Crystals that contain aluminium: calculated density, product of resistivity and mean free path, volume per atom and Drude plasma energy

The table lists the density, product of resistivity and mean free path, volume per atom and Drude plasma energy of 14 crystals that contain aluminium. All values were calculated with AM05 in VASP.

| crystal | density (g/cm³) | resistivity × mean free path (×10⁻¹⁶ Ω m²) | volume per atom (Å³) | Drude plasma energy (eV) |
|---|---|---|---|---|
| LiAl (Fd-3m) | 1.8 | 30.1 | 15.8 | 3.077 |
| ScAl3 (Cu3Au type) | 3.1 | 13.0 | 16.9 | 5.785 |
| AlP2 (P6/mmm) | 3.3 | 5.0 | 14.8 | 11.714 |
| TiAl3 (I4/mmm) | 3.4 | 14.4 | 15.5 | 4.239 |
| TiAl (CsCl type) | 4.0 | 8.3 | 15.7 | 4.308 |
| Al3Ag (I4/mmm) | 4.8 | 6.7 | 16.4 | 10.136 |
| AlCu (CsCl type) | 5.8 | 9.1 | 12.9 | 7.479 |
| AlNi (P4/mmm) | 6.1 | 7.3 | 11.7 | 7.209 |
| AlCo (CsCl type) | 6.3 | 16.8 | 11.2 | 4.061 |
| Al2NiRu (P4/mmm) | 7.1 | 12.0 | 12.5 | 5.051 |
| AlRu (CsCl type) | 8.1 | 5.5 | 13.2 | 7.860 |
| AlRh (CsCl type) | 8.2 | 17.0 | 13.1 | 4.918 |
| AlIr (CsCl type) | 13.7 | 23.4 | 13.3 | 4.344 |
| AlRe2 (I4/mmm) | 15.8 | 11.9 | 14.0 | 4.872 |

As a tendency, the Drude plasma energy is lower in crystals whose product of resistivity and mean free path is larger. This does not hold for every pair. ScAl3 does not fit the pattern when set beside TiAl. Its product of resistivity and mean free path is larger (13.0 ×10⁻¹⁶ Ω m² against 8.3 ×10⁻¹⁶ Ω m²). Its Drude plasma energy is higher (5.785 eV against 4.308 eV).

Likewise, AlRh has a larger product of resistivity and mean free path than TiAl3 (17.0 ×10⁻¹⁶ Ω m² and 14.4 ×10⁻¹⁶ Ω m²). Its Drude plasma energy does not follow. It is higher, with 4.918 eV for AlRh and 4.239 eV for TiAl3. Consider AlCo 16.8 ×10⁻¹⁶ Ω m², AlRh 17.0 ×10⁻¹⁶ Ω m², AlIr 23.4 ×10⁻¹⁶ Ω m². Only one element changes, going down its group. The product of resistivity and mean free path grows each time.